For 8 films with (11-20) faces, the electron affinity and minimum direct gap were calculated with HSE03 using the unnamed plane-wave code, and the results are given in the following table. The crystal structures had been relaxed with PBEsol before these calculations were made.

```
crystal            crystal structure    film  electron affinity (eV)  minimum direct gap (eV)
AlGa4P5(11-20)                   R3m   5.8 Å                    4.97                    1.009
Li2NbBiO6(11-20)                 R-3   7.8 Å                    5.76                    2.220
ZnCdO2(11-20)                   P3m1   5.1 Å                    4.19                    2.286
ScAlGaN3(11-20)                 P3m1   4.8 Å                    2.72                    2.305
AlIn4As2P3(11-20)                R3m   4.2 Å                    3.47                    2.454
ScInO3(11-20)                    R3c  10.8 Å                    4.11                    3.263
AlBiO3(11-20)                    R-3   5.0 Å                    2.90                    3.818
ScZnGaO4(11-20)                  R3m   4.9 Å                    2.77                    3.827
```

The largest electron affinity in the table was that of Li2NbBiO6(11-20) (5.76 eV), and the smallest was that of ScAlGaN3(11-20) (2.72 eV). The minimum direct gap and the electron affinity generally moved in opposite directions: a larger minimum direct gap mostly went with a smaller electron affinity. This tendency did not hold for ScInO3(11-20) and ScAlGaN3(11-20). Although ScInO3(11-20) had the larger minimum direct gap (3.263 eV against 2.305 eV), its electron affinity of 4.11 eV was larger than the 2.72 eV of ScAlGaN3(11-20).